Young's modulus, maximum zone-centre phonon frequency without LO shift and minimum optical phonon frequency across a set of crystals that contain oxygen

The table gives calculated values of the Young's modulus, maximum zone-centre phonon frequency without LO shift and minimum optical phonon frequency for 8 crystals that contain oxygen. The calculations were done in MACE with MACE-MPA-0.

```
crystal              Young's modulus (GPa)  max. phonon at Γ, no LO shift (cm⁻¹)  min. optical phonon at Γ (cm⁻¹)
TaIrO4 (Pmn2_1)                     203.76                                 718.9                             41.3
ZnCdO2 (P4/mmm)                     140.88                                 452.4                            -99.3
BeAg2SiO4 (Pc)                      104.55                                 911.2                             51.8
LaBiTeO2 (I4mm)                      61.95                                 376.5                             44.0
KLaZrO4 (P4/nmm)                    108.54                                 777.9                             36.4
LaScTa2O8 (P2)                      115.45                                 783.8                             76.0
SrCa2Cu3O6 (Cmmm)                   168.17                                 539.7                             91.1
Ba3Zr2SnO9 (P4/mmm)                 208.82                                 701.6                             66.7
```

The Young's modulus ranges from 61.95 GPa for LaBiTeO2 up to 208.82 GPa for Ba3Zr2SnO9. In this table, there is no clear relation between the minimum optical phonon frequency and the Young's modulus. A mean Young's modulus of 95.31 GPa is found for the 3 crystals that contain lanthanum, while the other crystals have a mean of 165.24 GPa.

A negative entry in the phonon table should be read as an imaginary frequency. Its presence tells us that this form of the structure is not stable.